This table holds density of states near the Fermi level and distance to the site's neighbours for 7 point defects in crystals that contain tantalum. The calculations used r2SCAN as implemented in VASP 6.6.1.

\begin{tabular}{lrrrr}
\hline
crystal & crystal structure & defect & DOS within 0.4 eV of the Fermi level (states/eV per atom) & mean distance to neighbours (Å) \\
\hline
Ta2VN3 & P-6 & 25\% Hf & 0.2 & 2.18 \\
TaNb2N3 & Pmn2\_1 & 16.7\% S & 0.2 & 2.38 \\
HfTaNbC3 & P3m1 & Sc-doped, cell of 24 atoms & 0.2 & 2.29 \\
TaWSe4 & – & 25\% Sb, sheet & 0.3 & 2.77 \\
TaWN2 & Pmm2 & 12.5\% Sb & 0.3 & 2.38 \\
TaPt3 & Pmmn & 8.33\% Zn & 0.4 & 2.79 \\
TaCo3 & Cu3Au type & 25\% W & 0.8 & 2.52 \\
\hline
\end{tabular}

Of all crystals here, TaPt3 with 8.33% Zn has the largest distance to the site's neighbours (2.79 Å) and Ta2VN3 with 25% Hf the smallest distance to the site's neighbours (2.18 Å). In most cases, the crystal with the larger distance to the site's neighbours also has the higher density of states near the Fermi level. TaWSe4 with 25% Sb is an exception. Its distance to the site's neighbours is larger than that of TaCo3 with 25% W (2.77 Å against 2.52 Å), but its density of states near the Fermi level is lower (0.3 states/eV per atom against 0.8 states/eV per atom).